All values in the table are calculated results: the change in volume per atom, distance to the site's neighbours and density of states near the Fermi level of 14 point defects in crystals that contain nitrogen, obtained with PBEsol in the unnamed plane-wave code.

```
crystal      crystal structure                      defect  change in volume (%)  mean distance to neighbours (Å)  DOS within 0.4 eV of the Fermi level (states/eV per atom)
Y2Sc3N5                   R-3m                       20% O                  −0.7                             2.31                                                       0.16
AcN                   wurtzite  Ba-doped, cell of 36 atoms                  −0.3                             2.70                                                       0.21
B7P2N5                     R3m                    12.5% Si                  −0.3                             1.93                                                       0.08
In5As3N2                   R3m  Hg-doped, cell of 30 atoms                   0.0                             2.54                                                       0.16
Zr2HfN3                  P-3m1   O-doped, cell of 24 atoms                   0.1                             2.32                                                       0.31
HfTi4N5                   R-3m                        5% O                   0.1                             2.23                                                       0.38
ZrHfTiN3                  Imm2   O-doped, cell of 30 atoms                   0.2                             2.31                                                       0.39
Ti2GaN                P6_3/mmc  Al-doped, cell of 32 atoms                   0.2                             2.88                                                       0.43
MoN                     P6_3mc                    4.17% Ir                   0.3                             2.22                                                       0.40
Cd2Co3Ni3N2               Pmmm                     12.5% O                   0.5                             1.95                                                       0.85
Nb4CN                   P2_1/m                    6.25% Hf                   0.8                             2.24                                                       0.45
TiCrN2                    R-3m  Ta-doped, cell of 28 atoms                   1.1                             2.11                                                       0.39
TaNbN                     P3m1  Bi-doped, cell of 27 atoms                   2.1                             2.56                                                       0.48
Ta3Nb5N8                    Pm                      20% Pb                   5.9                             2.43                                                       0.26
```

When we compare the density of states near the Fermi level with the change in volume per atom, we see that a higher density of states near the Fermi level usually comes with a larger change in volume per atom. One case that goes against this is Al-doped Ti2GaN compared with Ta3Nb5N8 with 20% Pb. With a density of states near the Fermi level of 0.43 states/eV per atom against 0.26 states/eV per atom, Al-doped Ti2GaN has the higher density of states near the Fermi level, but its change in volume per atom of 0.2 % is smaller than the 5.9 % of Ta3Nb5N8 with 20% Pb.